The table below lists the substitution energy, distance to the site's neighbours and change in volume per atom of 7 silver-doped crystals, which I calculated with MACE-MPA-0+D3(BJ) in MACE.

```
crystal   crystal structure                      defect  substitution energy (eV)  mean distance to neighbours (Å)  change in volume (%)
SnS2                 P6_3mc  Ag-doped, cell of 24 atoms                     3.113                             2.53                -1.929
ZnHg2Te3                 C2  Ag-doped, cell of 24 atoms                     0.364                             2.73                -1.520
BaTiO3                 Amm2  Ag-doped, cell of 40 atoms                    10.687                             2.15                 1.144
ZnTe            zinc blende  Ag-doped, cell of 32 atoms                     0.988                             2.74                 1.328
GaSe                  P-6m2  Ag-doped, cell of 32 atoms                     2.026                             2.55                 1.622
MgZn7O8                Amm2  Ag-doped, cell of 32 atoms                     3.357                             2.24                 1.688
MgZnO2                P-4m2  Ag-doped, cell of 32 atoms                     5.835                             2.25                 2.135
```

I find the largest distance to the site's neighbours for Ag-doped ZnTe, at 2.74 Å, and the smallest for Ag-doped BaTiO3, at 2.15 Å. If I compare two crystals from the table, the one with the larger distance to the site's neighbours more often than not has the lower substitution energy. Not every pair fits. For Ag-doped ZnTe and Ag-doped ZnHg2Te3 the distance to the site's neighbours is 2.74 Å and 2.73 Å, the substitution energy 0.988 eV and 0.364 eV, so Ag-doped ZnTe has the higher substitution energy in spite of its larger distance to the site's neighbours. Splitting the table into the 3 crystals that contain oxygen and the rest, I find mean values of distance to the site's neighbours of 2.21 Å and 2.64 Å.